### Band gaps for a set of crystals that contain strontium

For 8 crystals that contain strontium, the table gives band gaps. The values come from LDA calculations that I run in PySCF 2.15.1. The structures come from an earlier relaxation with PBE, not with the method used here. No calculation goes into the mean atomic mass. The formula fixes it. Band gaps from LDA usually come out smaller than measured ones.

```
crystal    structure  band gap (eV)  mean atomic mass (u)
BaSrHf2O6     P4/nbm           3.83                    68
BaSrHf2O6     P4/mmm           3.61                    68
SrO        rock salt           3.26                    52
SrS        rock salt           2.69                    60
SrSe       rock salt           2.40                    83
SrTiO3        I4/mcm           1.79                    37
BaSrTi2O6       P4mm           1.69                    42
BaSrTi2O6      Fm-3m           1.64                    42
```

BaSrHf2O6 (P4/nbm) has the largest band gap in the table, 3.83 eV, and BaSrTi2O6 (Fm-3m) the smallest, 1.64 eV. The mean atomic mass and the band gap mostly go together. A higher mean atomic mass usually comes with a larger band gap. SrSe and SrO go against this: SrSe has the higher mean atomic mass (83 u against 52 u), yet its band gap is smaller, 2.40 eV against 3.26 eV.